The following 14 arsenic-doped crystals were calculated with PBEsol in VASP, and the table gives their substitution energy, distance to the site's neighbours and maximum gap near the Fermi level.

| crystal | crystal structure | defect | substitution energy (eV) | mean distance to neighbours (Å) | max. gap near the Fermi level (eV) |
|---|---|---|---|---|---|
| Mg4ZnO5 | C2/m | As-doped, cell of 30 atoms | 9.5 | 2.39 | 1.6 |
| C | diamond | As-doped, +0.5% biaxial strain in the (111) plane, cell of 32 atoms | 9.5 | 1.80 | 3.5 |
| TaPO5 | C2/c | As-doped, cell of 28 atoms | 4.1 | 1.70 | 3.6 |
| GaAlN2 | Pmn2_1 | As-doped, cell of 32 atoms | 3.8 | 2.27 | 2.0 |
| KPTeH2O3 | Cm | As-doped, cell of 32 atoms | 2.5 | 1.75 | 1.9 |
| Al2Se3 | Cc | As-doped, cell of 30 atoms | 1.9 | 2.40 | 0.9 |
| CdTe | wurtzite | As-doped, cell of 36 atoms | 1.4 | 2.58 | 0.6 |
| Sc2TeSe2 | – | As-doped, sheet, cell of 35 atoms | 0.8 | 2.82 | 0.8 |
| ZnSnBi2O6 | R3 | As-doped, cell of 40 atoms | 0.6 | 2.30 | 3.0 |
| SiGe | zinc blende | As-doped, cell of 32 atoms | 0.6 | 2.43 | 0.4 |
| Si5Ge2 | R3m | As-doped, cell of 42 atoms | 0.6 | 2.44 | 0.3 |
| PtP2 | Pa-3 | As-doped, cell of 48 atoms | 0.5 | 2.40 | 1.1 |
| Si | diamond | As-doped, cell of 54 atoms | 0.3 | 2.43 | 0.4 |
| Na4HgP2 | R-3m | As-doped, cell of 28 atoms | −0.1 | 2.48 | 0.9 |

Crystals with a larger maximum gap near the Fermi level tend to have a smaller distance to the site's neighbours, though not in every case. As-doped Sc2TeSe2 and As-doped Si5Ge2 do not follow this tendency. As-doped Sc2TeSe2 has the larger maximum gap near the Fermi level (0.8 eV against 0.3 eV), but its distance to the site's neighbours (2.82 Å) is larger than that of As-doped Si5Ge2 (2.44 Å). The 3 crystals that contain silicon have a mean maximum gap near the Fermi level of 0.4 eV. For the others the mean is 1.8 eV. The defects are neutral. Their energies refer to atoms exchanged with the pure elements.